I ran PBEsol calculations in VASP on 10 films with (001) faces to get their work function and maximum atomic spin moment. The table gives the results.

| crystal | crystal structure | film | work function (eV) | max. spin moment of an atom (μB) |
|---|---|---|---|---|
| FeCo4Ru(001) | – | 8 Å, Ru at the surface | 5.2 | 2.2 |
| CoNiCu(001) | – | 11 Å, Ni at the surface | 4.8 | 1.6 |
| Co3Cu2(001) | – | 9 Å, Cu at the surface | 4.7 | 1.6 |
| MnAlGe(001) | P4/nmm | 17.5 Å | 4.6 | 2.1 |
| Ni4Cu2Pt3(001) | – | 12 Å, Cu at the surface | 4.6 | 0.7 |
| VO2(001) | Pnma | 4.2 Å | 4.5 | 1.1 |
| SrCaCuO4(001) | – | 12 Å, Ca at the surface | 4.5 | 0.0 |
| Mg2MnB6(001) | C2/m | 6.1 Å | 3.9 | 2.4 |
| Al3Fe2(001) | I4/mmm | 21.4 Å | 3.3 | 0.1 |
| VF2(001) | rutile | 6.5 Å | 2.4 | 2.8 |

VF2(001) has the largest maximum atomic spin moment in the table, 2.8 μB, and SrCaCuO4(001) the smallest, 0.0 μB. Knowing the work function of a crystal in this table tells me little about its maximum atomic spin moment.